Each of the 12 films that contain tellurium in the table was calculated with PBE using VASP 6.6.1, and the columns give their surface energy and band gap.

| crystal | crystal structure | film | surface energy (J/m²) | band gap (eV) |
|---|---|---|---|---|
| Bi4AsTe4I(010) | C2/m | 4.3 Å | 0.18 | 0.7 |
| ReMoTe2S2(110) | Imm2 | 5.1 Å | 0.45 | 0.0 |
| RbKLa2Te4(010) | C2/m | 7.1 Å | 0.47 | 1.2 |
| MgZn2CdTe4(010) | Cm | 6.7 Å | 0.26 | 1.8 |
| Zn2Hg3Te3Se2(11-20) | R3m | 4.5 Å | 0.08 | 1.5 |
| Ga2In3Te3Se2(001) | C2/m | 13.5 Å | 0.23 | 0.0 |
| ZnCdHgTe3(010) | Cm | 6.9 Å | 0.19 | 1.2 |
| ZnTeO4(100) | Pnma | 9.7 Å | 1.18 | 0.0 |
| NaBiTeSe(11-20) | R3m | 8.7 Å | 0.29 | 1.4 |
| ZnHg2Te2Se(100) | I-4m2 | 6.7 Å | 0.17 | 0.8 |
| Ge3TeSeS(010) | Cm | 4.0 Å | 0.15 | 0.9 |
| MgCdTe2(11-20) | P3m1 | 9.3 Å | 0.22 | 2.0 |

If we separate the 3 crystals that contain cadmium from the others, their mean band gap is 1.7 eV against 0.7 eV. The surface energy does not follow the band gap in any recognisable way here.